Crystals of space group I4mm compared by density and mean nearest-neighbour distance

The table lists the density and mean nearest-neighbour distance of 9 crystals of space group I4mm, calculated with PET-MAD-S 1.6 in UPET. Unlike the other values, the mean atomic mass comes directly from the formula.

| crystal | density (g/cm³) | mean atomic mass (u) | mean nearest-neighbour distance (Å) |
|---|---|---|---|
| In5Sn7 | 6.6 | 117 | 2.997 |
| HfMoO5 | 4.4 | 51 | 1.854 |
| LaRuSi3 | 6.0 | 65 | 2.513 |
| YSc2In2N5 | 6.3 | 48 | 2.261 |
| ZrMoO5 | 3.3 | 38 | 1.858 |
| Al6CuIrMo | 5.5 | 57 | 2.523 |
| ScAlInN3 | 5.8 | 38 | 2.072 |
| TiWO5 | 4.3 | 45 | 1.842 |
| CdCu2WO4 | 6.0 | 61 | 1.996 |

The density ranges from 3.3 g/cm³ for ZrMoO5 to 6.6 g/cm³ for In5Sn7. Mean nearest-neighbour distance and density mostly change together, with larger mean nearest-neighbour distances going along with higher densities. Compare Al6CuIrMo and CdCu2WO4. With 2.523 Å, the mean nearest-neighbour distance of Al6CuIrMo is larger than the 1.996 Å of CdCu2WO4, yet its density, 5.5 g/cm³, is lower than 6.0 g/cm³.